**Elastic constant C11, density, formation energy and Poisson's ratio of crystals that contain strontium**

The table summarizes the elastic constant C11, density, formation energy and Poisson's ratio computed for 9 crystals that contain strontium, using the PBEsol method as implemented in GPAW 26.7.0.

| crystal | structure | C11 (GPa) | density (g/cm³) | formation energy (eV/atom) | Poisson's ratio |
|---|---|---|---|---|---|
| SrH2 | fluorite | 72.5 | 3.063 | -0.55 | 0.23 |
| CsSrI3 | cubic perovskite | 36.3 | 3.918 | -1.82 | 0.31 |
| SrLiAs | P-6m2 | 94.7 | 3.962 | -0.94 | 0.22 |
| NaSrSb | P-62m | 56.7 | 4.152 | -0.84 | 0.21 |
| SrMgTi2O6 | Fm-3m | 356.9 | 4.399 | -2.90 | 0.26 |
| SrMgTe2 | P4/mmm | 71.0 | 4.811 | -1.15 | 0.26 |
| SrGa2 | P6/mmm | 111.3 | 4.963 | -0.50 | 0.21 |
| Sr2ZnTeO6 | Fm-3m | 224.8 | 6.186 | -2.10 | 0.28 |
| SrHfO3 | cubic perovskite | 375.0 | 7.487 | -3.37 | 0.25 |

A higher Poisson's ratio is generally accompanied by a lower formation energy, although the trend is not strict. One counterexample is found in CsSrI3, whose Poisson's ratio is higher than that of SrHfO3 (0.31 against 0.25) while its formation energy is higher (-1.82 eV/atom against -3.37 eV/atom).